**Formation energies across crystals that contain strontium**

We calculate the formation energies of 18 crystals that contain strontium with PBE, using GPAW, and collect the results below. Unlike the other columns, the mean atomic mass follows from the formula rather than from the calculations.

| crystal | structure | mean atomic mass (u) | formation energy (eV/atom) |
|---|---|---|---|
| Sr2ZrHfO6 | Pmm2 | 54.09 | -3.28 |
| Sr3Hf2NbO9 | P4/mmm | 57.12 | -3.12 |
| SrSc2TiO6 | R32 | 32.14 | -3.07 |
| SrCO3 | Pnma | 29.53 | -2.31 |
| Sr2NbBiO6 | P4/mmm | 57.31 | -2.25 |
| CsSrI3 | P1 | 120.25 | -1.78 |
| Sr2CuO4 | I4/mmm | 43.25 | -1.75 |
| SrCaPb2O6 | P4/mmm | 63.81 | -1.52 |
| Sr2Zr2TeSe5 | Amm2 | 88.01 | -1.41 |
| Ba3Sr3Sn2S2 | P-4m2 | 97.64 | -1.03 |
| Sr4LiGaAs4 | Cm | 72.68 | -0.99 |
| BaSr2AsP | P4mm | 83.69 | -0.92 |
| Sr5Ge3H | I4/mcm | 73.00 | -0.56 |
| SrN2 | I4/mmm | 38.54 | -0.46 |
| Sr4Pb3 | I-43d | 138.87 | -0.42 |
| SrCaMn2Bi4 | P4mm | 134.19 | -0.25 |
| SrHfAu8Sb4 | C2/m | 166.35 | -0.18 |
| Cs2Ba3Sr3 | R3m | 117.58 | 0.15 |

Cs2Ba3Sr3 has the highest formation energy in the table, at 0.15 eV/atom, and Sr2ZrHfO6 the lowest, at -3.28 eV/atom. The mean atomic mass and the formation energy mostly increase together across the table. CsSrI3 and SrN2 go the other way. CsSrI3 has the higher mean atomic mass, 120.25 u against 38.54 u, and still its formation energy is lower, -1.78 eV/atom against -0.46 eV/atom.